Calculated lattice parameter c and shear modulus of crystals of space group Fmmm that contain indium

Listed here are 7 crystals of space group Fmmm that contain indium together with their lattice parameter c and shear modulus, each value having been calculated at the PET-OMat-S level in UPET 0.3.1.

| crystal | c (Å) | shear modulus (GPa) |
|---|---|---|
| Mn2Al3InCo2 | 8.5466 | 62 |
| MnAlIn | 9.3163 | 51 |
| InTlAsCl | 12.2002 | 8 |
| Sc2AlInN4 | 12.6339 | 122 |
| ScAlIn2N4 | 12.9102 | 107 |
| Al5GaIn2 | 13.1633 | 10 |
| YScIn2N4 | 13.2124 | 91 |

Of all the entries, YScIn2N4 shows the largest lattice parameter c (13.2124 Å) and Mn2Al3InCo2 the smallest (8.5466 Å). The lattice parameter c and the shear modulus show no evident connection across these crystals. Splitting the table into the 3 crystals that contain scandium and the remainder gives mean lattice parameters c of 12.9188 Å and 10.8066 Å, respectively.